**Distance to the site's neighbours, maximum atomic spin moment and change in volume per atom of sulfur-doped crystals**

The following table contains distance to the site's neighbours, maximum atomic spin moment and change in volume per atom for 17 sulfur-doped crystals. The values were calculated with Quantum ESPRESSO at the PBEsol level.

| crystal | crystal structure | defect | mean distance to neighbours (Å) | max. spin moment of an atom (μB) | change in volume (%) |
|---|---|---|---|---|---|
| KBe2BO3F2 | R32 | S-doped, cell of 36 atoms | 2.08 | 0.410 | 5.28 |
| Si3N4 | P6_3/m | S-doped, cell of 28 atoms | 2.14 | 0.069 | 4.72 |
| Al2GaF9 | Cmmm | S-doped, cell of 24 atoms | 2.21 | 0.493 | 5.06 |
| Si2N2O | Cmc2_1 | S-doped, cell of 30 atoms | 2.23 | 0.110 | 2.58 |
| LiCl | Immm | S-doped, +1.6% biaxial strain in the (110) plane, cell of 32 atoms | 2.58 | 0.522 | 1.17 |
| CsI3 | Pnma | S-doped, cell of 32 atoms | 2.63 | 0.238 | −0.05 |
| PbF2 | fluorite | S-doped, cell of 24 atoms | 2.70 | 0.414 | 3.73 |
| SrHF | I-4m2 | S-doped, +0.75% biaxial strain in the (001) plane, cell of 24 atoms | 2.70 | 0.338 | 3.98 |
| SrF2 | fluorite | S-doped, cell of 24 atoms | 2.70 | 0.607 | 5.99 |
| SrCdF4 | R-3m | S-doped, cell of 24 atoms | 2.70 | 0.530 | 11.16 |
| NaCl | rock salt | S-doped, cell of 54 atoms | 2.84 | 0.639 | 0.29 |
| BaIF | P4/nmm | S-doped, cell of 24 atoms | 2.91 | 0.426 | 3.54 |
| RbF | rock salt | S-doped, cell of 32 atoms | 3.06 | 0.723 | 4.35 |
| Na3ClO | Pm-3m | S-doped, cell of 40 atoms | 3.06 | 0.191 | −0.17 |
| SrBrF | P4/nmm | S-doped, cell of 24 atoms | 3.17 | 0.697 | −0.30 |
| PbClF | P4/nmm | S-doped, cell of 24 atoms | 3.26 | 0.636 | −0.20 |
| RbBr | rock salt | S-doped, cell of 32 atoms | 3.39 | 0.792 | −0.35 |

The distance to the site's neighbours is mostly larger where the maximum atomic spin moment is larger. An exception is formed by S-doped LiCl and S-doped Na3ClO: the maximum atomic spin moment of S-doped LiCl (0.522 μB) is larger than that of S-doped Na3ClO (0.191 μB), yet its distance to the site's neighbours (2.58 Å) is smaller than that of S-doped Na3ClO (3.06 Å). Although S-doped KBe2BO3F2 and S-doped PbF2 have almost equal maximum atomic spin moments, 0.410 μB and 0.414 μB, their distances to the site's neighbours are clearly different, at 2.08 Å and 2.70 Å.